Elemental crystals and their Young's modulus, elastic constant C44 and bulk modulus

The table below lists the Young's modulus, elastic constant C44 and bulk modulus of 8 elemental crystals. All values were calculated with r2SCAN+rVV10 in the unnamed code.

| crystal | Young's modulus (GPa) | C44 (GPa) | bulk modulus (GPa) |
|---|---|---|---|
| Ti (bcc) | 31.75 | 5 | 102 |
| Au (fcc) | 62.99 | 32 | 168 |
| Ag (fcc) | 91.52 | 51 | 114 |
| Si (I4/mmm) | 126.16 | 55 | 90 |
| Fe (bcc) | 185.82 | 104 | 179 |
| Mo (bcc) | 335.53 | 108 | 279 |
| Co (fcc) | 294.67 | 177 | 223 |
| Ir (fcc) | 618.12 | 290 | 390 |

Crystals with a higher Young's modulus generally also had a higher elastic constant C44. An exception to this tendency was Mo: its Young's modulus was higher than that of Co (335.53 GPa against 294.67 GPa), yet its elastic constant C44 was lower (108 GPa against 177 GPa).